Listed are 7 crystals that contain gallium with their minimum direct gap and minimum optical phonon frequency, all computed at the PBE+D4 level in CP2K 2026.2.

<table>
<tr><th>crystal</th><th>structure</th><th>minimum direct gap (eV)</th><th>min. optical phonon at Γ (cm⁻¹)</th></tr>
<tr><td>GaInSe2</td><td>R3m</td><td>0.31</td><td>40.23</td></tr>
<tr><td>AlGa2SbAs2</td><td>I-4m2</td><td>0.32</td><td>-143.35</td></tr>
<tr><td>AlGaSbAs</td><td>R3m</td><td>0.40</td><td>58.24</td></tr>
<tr><td>GaAlSb2</td><td>P-4m2</td><td>0.58</td><td>-45.69</td></tr>
<tr><td>AlGa2As3</td><td>P3m1</td><td>0.73</td><td>-48.24</td></tr>
<tr><td>GaAlP2</td><td>P-4m2</td><td>1.58</td><td>-131.05</td></tr>
<tr><td>LuGaO3</td><td>Cm</td><td>2.57</td><td>66.41</td></tr>
</table>

The minimum optical phonon frequency ranges from -143.35 cm⁻¹ for AlGa2SbAs2 to 66.41 cm⁻¹ for LuGaO3. No clear link between minimum optical phonon frequency and minimum direct gap appears here. A negative phonon frequency in the table represents an imaginary mode, so the structure is unstable in its present form.